Table of elastic constant C11, elastic constant C44 and elastic constant C12 for crystals that contain carbon

Values of elastic constant C11, elastic constant C44 and elastic constant C12 for 10 crystals that contain carbon. They were calculated in UPET with PET-MAD-S 1.6. The mean atomic mass is given for reference. It follows directly from the formula.

| crystal | structure | mean atomic mass (u) | C11 (GPa) | C44 (GPa) | C12 (GPa) |
|---|---|---|---|---|---|
| Y3CF5 | P-62m | 42 | 70 | 1.58 | 168 |
| Ge3C | P-3m1 | 57 | 173 | 44.48 | 54 |
| Ga2InAg3C3 | P-62m | 68 | 208 | 25.57 | 81 |
| Ta2CS | P6_3/mmc | 101 | 304 | 118.36 | 91 |
| LuAl3C3 | P6_3/mmc | 42 | 338 | 151.06 | 68 |
| GeSiC2 | I-42d | 31 | 341 | 213.28 | 120 |
| TaNbC | P3m1 | 95 | 396 | 68.18 | 137 |
| V6CN2 | P312 | 38 | 412 | 141.68 | 161 |
| HfTa5C6 | P-3m1 | 96 | 439 | 205.27 | 136 |
| Hf2Mo2CN3 | P-6m2 | 75 | 449 | 195.47 | 152 |

The elastic constant C11 of Hf2Mo2CN3 is 449 GPa, the highest here. The elastic constant C11 of Y3CF5 is 70 GPa, the lowest here. There is a tendency here. Crystals with a higher elastic constant C44 usually have a higher elastic constant C11. An example that breaks the trend is LuAl3C3, whose elastic constant C44 of 151.06 GPa is higher than the 68.18 GPa of TaNbC, but whose elastic constant C11 of 338 GPa is lower than the 396 GPa of TaNbC.